### Crystals that contain iron with their calculated volume per atom, density and net spin moment per atom

Below are 9 crystals that contain iron with their volume per atom, density and net spin moment per atom. The values come from WC calculations run in Quantum ESPRESSO. The mean atomic mass is taken from the formula of each crystal. It is not a result of the calculations.

| crystal | structure | mean atomic mass (u) | volume per atom (Å³) | density (g/cm³) | net moment per atom (μB) |
|---|---|---|---|---|---|
| FePd3 | Cu3Au type | 93.8 | 14.16 | 11.0 | 1.07 |
| FeRh | CsCl type | 79.4 | 13.14 | 10.0 | 2.12 |
| FeMo | CsCl type | 75.9 | 13.17 | 9.6 | 0.93 |
| FeCo3 | Cu3Au type | 58.2 | 10.67 | 9.0 | 1.84 |
| FeCo | CsCl type | 57.4 | 11.04 | 8.6 | 2.25 |
| FeCoB2 | P2_1/m | 34.1 | 7.65 | 7.4 | 0.00 |
| FeN | rock salt | 34.9 | 7.93 | 7.3 | 0.90 |
| CrAlFe2 | Heusler | 47.7 | 11.00 | 7.2 | 0.24 |
| AlFe | CsCl type | 41.4 | 11.55 | 6.0 | 0.35 |

As a rule here, the net spin moment per atom is larger in crystals whose mean atomic mass is higher. Compare FePd3 with FeCo. With 93.8 u against 57.4 u, FePd3 has the higher mean atomic mass. Its net spin moment per atom, however, is smaller, at 1.07 μB against 2.25 μB. FeCo has the largest net spin moment per atom in the table, 2.25 μB. The smallest net spin moment per atom belongs to FeCoB2, at 0.00 μB.